Calculations with PBE+D3(BJ) in GPAW 26.7.0 gave the formation energy and density of states near the Fermi level of 7 crystals that contain tungsten. The table shows the results.

| crystal | formation energy (eV/atom) | DOS within 0.2 eV of the Fermi level (states/eV per atom) |
|---|---|---|
| WMoBr2N2 (P-6m2) | 0.25 | 0.707 |
| NbWI2N2 (Cm) | -0.10 | 0.323 |
| WMoC2O2 (Cm) | -0.22 | 0.295 |
| TaWTe3Se (P3m1) | -0.28 | 0.663 |
| VWTe2S2 (P3m1) | -0.56 | 0.281 |
| TaWSe2S2 (P3m1) | -0.86 | 0.430 |
| TaWS4 (P-6m2) | -1.06 | 0.387 |

The lowest formation energy belongs to TaWS4 (-1.06 eV/atom). The highest belongs to WMoBr2N2 (0.25 eV/atom). The formation energy and the density of states near the Fermi level show no clear relation in this table. Crystals that contain sulfur number 3. On average their formation energy is -0.83 eV/atom, against -0.09 eV/atom for the others.

The calculations say nothing about whether these crystals can be made. Some of them exist only on paper.